Using CP2K 2026.2 with PBE+D3, we calculated the volume per atom, density and minimum direct gap for 8 crystals that contain selenium. The table shows what came out. The mean atomic mass simply follows from each formula and does not come from the calculations.

\begin{tabular}{lrrrr}
\hline
crystal & volume per atom (Å³) & density (g/cm³) & minimum direct gap (eV) & mean atomic mass (u) \\
\hline
K5AgSe3 (P-62m) & 35.62 & 2.798 & 1.127 & 60 \\
Cd7HgTe2Se6 (Amm2) & 30.52 & 5.837 & 0.207 & 107 \\
BiSbSe3 (Cm) & 28.44 & 6.629 & 0.192 & 114 \\
Sn2Se3S (P-3m1) & 25.96 & 5.398 & 0.894 & 84 \\
Cd3SeS2 (C2) & 23.35 & 5.692 & 0.509 & 80 \\
ZnSe (zinc blende) & 22.86 & 5.242 & 1.241 & 72 \\
LaCuSeO (P4/nmm) & 18.09 & 6.825 & 1.586 & 74 \\
SeO2 (Pmc2\_1) & 15.37 & 3.997 & 3.582 & 37 \\
\hline
\end{tabular}

- On the whole, the minimum direct gap goes down as the volume per atom goes up: where the volume per atom is larger, the minimum direct gap tends to be smaller.
- Not every pair fits. K5AgSe3 has a volume per atom of 35.62 Å³ and BiSbSe3 one of 28.44 Å³, so the volume per atom of K5AgSe3 is larger, but the minimum direct gap of K5AgSe3 is larger: 1.127 eV, compared with 0.192 eV for BiSbSe3.
- Of the crystals in the table, K5AgSe3 has the largest volume per atom, at 35.62 Å³, and SeO2 has the smallest volume per atom, at 15.37 Å³.